Calculated values of maximum shift of a host atom and outward shift of the neighbours follow for 13 point defects in crystals that contain silicon. Method: PET-OMat-S. Program: UPET 0.3.1.

| crystal | crystal structure | defect | max. shift of a host atom (Å) | mean outward shift of neighbours (Å) |
|---|---|---|---|---|
| Si3Sn | R3m | Sn vacancy, cell of 27 atoms | 0.72 | −0.5 |
| Si7Ge7Sn2 | C2 | Ge vacancy (site 4 of 4), cell of 31 atoms | 0.70 | −0.3 |
| Si4Ge3C | P-43m | Si vacancy, cell of 31 atoms | 0.41 | 0.4 |
| Pd2Si | Pnma | Pd-on-Si antisite, cell of 24 atoms | 0.36 | 0.1 |
| TiMoSi2C4 | P3m1 | Si vacancy (site 2 of 2), cell of 31 atoms | 0.28 | 0.2 |
| WSiC2 | P3m1 | C-on-Si antisite (site 2 of 2), cell of 32 atoms | 0.24 | −0.2 |
| Si | Cmcm | Si vacancy (site 2 of 3), cell of 35 atoms | 0.22 | −0.2 |
| OsSi | P2_13 | Si-on-Os antisite, cell of 32 atoms | 0.21 | −0.1 |
| SiGeO4 | Pmmm | Si vacancy (site 1 of 2), cell of 35 atoms | 0.21 | 0.1 |
| Si3Ge3N8 | Imm2 | N vacancy (site 1 of 4), cell of 27 atoms | 0.15 | 0.0 |
| W3MoSi7Ge | Pmm2 | Si vacancy (site 4 of 5), cell of 23 atoms | 0.13 | 0.0 |
| SiGe2Sn | P3m1 | Ge-on-Si antisite (site 3 of 3), cell of 36 atoms | 0.05 | 0.1 |
| Si3N4 | P6_3/m | N vacancy (site 1 of 2), cell of 27 atoms | 0.05 | 0.0 |

For crystals that contain tin (3 of them), the average maximum shift of a host atom is 0.49 Å. For the others it is 0.23 Å. In this table the maximum shift of a host atom and the outward shift of the neighbours show no clear relation.